Crystals of space group I-42d: lattice parameter a and band gap

I ran mBEEF calculations in VASP on 12 crystals of space group I-42d, and the table below collects their lattice parameter a and band gap. Mean atomic masses come from the chemical formulas and are not part of the computed results.

| crystal | a (Å) | mean atomic mass (u) | band gap (eV) |
|---|---|---|---|
| CdSiSb2 | 6.310 | 96 | 0.5 |
| ZnGeSb2 | 6.140 | 95 | 0.0 |
| Ga2GeSe | 5.728 | 73 | 0.7 |
| Ga2GeS | 5.592 | 61 | 1.1 |
| CdZnS2 | 5.671 | 60 | 2.3 |
| AgGaS2 | 5.744 | 60 | 1.6 |
| LiGaSe2 | 5.853 | 59 | 2.8 |
| ZnGeP2 | 5.467 | 50 | 1.8 |
| GaAlP2 | 5.478 | 40 | 2.2 |
| ZnSiP2 | 5.369 | 39 | 1.9 |
| AlCuS2 | 5.327 | 39 | 2.5 |
| MgZnS2 | 5.573 | 38 | 3.7 |

Of all entries, CdSiSb2 shows the largest lattice parameter a, 6.310 Å. At the other end is AlCuS2, with 5.327 Å. Crystals with a higher mean atomic mass mostly have a larger lattice parameter a as well, though not in every case. Ga2GeS and LiGaSe2 do not fit the tendency. With 61 u against 59 u, Ga2GeS has the higher mean atomic mass, while its lattice parameter a of 5.592 Å is smaller than the 5.853 Å of LiGaSe2. I find another exception in ZnGeP2 and MgZnS2: ZnGeP2 has the higher mean atomic mass of the two (50 u versus 38 u) and still shows a smaller lattice parameter a (5.467 Å versus 5.573 Å). Averaged over the 3 crystals that contain phosphorus, the lattice parameter a is 5.438 Å, against 5.771 Å for the rest.